We report the energy above the bulk, layer spacing and electron affinity of 6 sheets that contain aluminium. The values were obtained from rVV10 calculations in the unnamed code.

| crystal | form | energy above the bulk (J/m²) | layer spacing (Å) | electron affinity (eV) |
|---|---|---|---|---|
| AlN | 3 layers | 0.6 | 3.0185 | 2.9 |
| Al2Se5 | 2 layers | 0.4 | 6.2989 | 4.2 |
| AlB3P4 | 2 layers | 0.4 | 7.1943 | 5.0 |
| Al2GaTe3 | 2 layers | 0.3 | 7.5620 | 3.8 |
| Al2Si4O11 | 2 layers | 0.3 | 9.3350 | 3.1 |
| Al2Ge2Se5 | 2 layers | 0.3 | 15.9867 | 5.3 |

In most cases, the crystals with the larger layer spacing have the lower energy above the bulk. Al2Ge2Se5 shows the largest layer spacing, 15.9867 Å. At the other end, AlN has the smallest layer spacing, 3.0185 Å.